### Tabulated volume per atom, density of states near the Fermi level and maximum zone-centre phonon frequency without LO shift of crystals that contain ruthenium

For 7 crystals that contain ruthenium, the volume per atom, density of states near the Fermi level and maximum zone-centre phonon frequency without LO shift were calculated with r2SCAN in VASP. The results are given in the following table.

```
crystal	volume per atom (Å³)	DOS within 0.2 eV of the Fermi level (states/eV per atom)	max. phonon at Γ, no LO shift (cm⁻¹)
RuSi (CsCl type)	12.4	0.109	234
PtRu (R-3m)	14.4	1.364	210
PtRu (CsCl type)	14.8	1.352	163
TaCo2Ru (P4/mmm)	12.7	0.902	244
NiRuSi2 (P4/mmm)	11.7	0.294	455
RuMo (Pmma)	14.6	1.144	206
AlGaRu2 (Heusler)	13.4	0.798	322
```

The highest density of states near the Fermi level in the table belongs to PtRu (R-3m) (1.364 states/eV per atom). The lowest belongs to RuSi (0.109 states/eV per atom). In general, crystals with a larger volume per atom also have a higher density of states near the Fermi level, although the relation is not strict. The tendency is not followed by RuSi and NiRuSi2. Here RuSi has the larger volume per atom, 12.4 Å³ compared with 11.7 Å³, while its density of states near the Fermi level of 0.109 states/eV per atom is lower than the value of 0.294 states/eV per atom for NiRuSi2.